These are my PBE results from the unnamed code for 9 crystals that contain gallium, listing the density of states near the Fermi level, volume per atom and density of each.

| crystal | DOS within 0.2 eV of the Fermi level (states/eV per atom) | volume per atom (Å³) | density (g/cm³) |
|---|---|---|---|
| Ga3W2 (P4/m) | 0.5 | 15.59 | 12.3 |
| Ta2Ga3 (P4/m) | 0.5 | 16.47 | 11.5 |
| GaNi (CsCl type) | 0.5 | 12.42 | 8.6 |
| Zn4GaNi5 (P4/m) | 0.5 | 12.16 | 8.5 |
| GaBi (P4/nmm) | 0.3 | 27.57 | 8.4 |
| Zn3Ga2Ag3 (Pmm2) | 0.2 | 16.74 | 8.2 |
| Ga8AuSb (C222) | 0.4 | 20.60 | 7.1 |
| GaBSb2 (C2/m) | 0.4 | 20.34 | 6.6 |
| GaInTe2 (P4/mmm) | 0.5 | 28.73 | 6.4 |

Crystals with a higher density mostly have a smaller volume per atom, though not in every case. One case that doesn't fit is Ga3W2 compared with Zn4GaNi5. The density of Ga3W2 is 12.3 g/cm³ and that of Zn4GaNi5 is 8.5 g/cm³, but the volume per atom of Ga3W2 (15.59 Å³) is larger than the 12.16 Å³ of Zn4GaNi5. Ga3W2 takes up more room per atom than Zn4GaNi5, yet it is denser. The reason is that its atoms average 115 u, while those of Zn4GaNi5 average 62 u. Zn4GaNi5 and GaBi are a good example that a similar density doesn't mean a similar volume per atom. The density values are 8.5 g/cm³ and 8.4 g/cm³, the volume per atom values 12.16 Å³ and 27.57 Å³.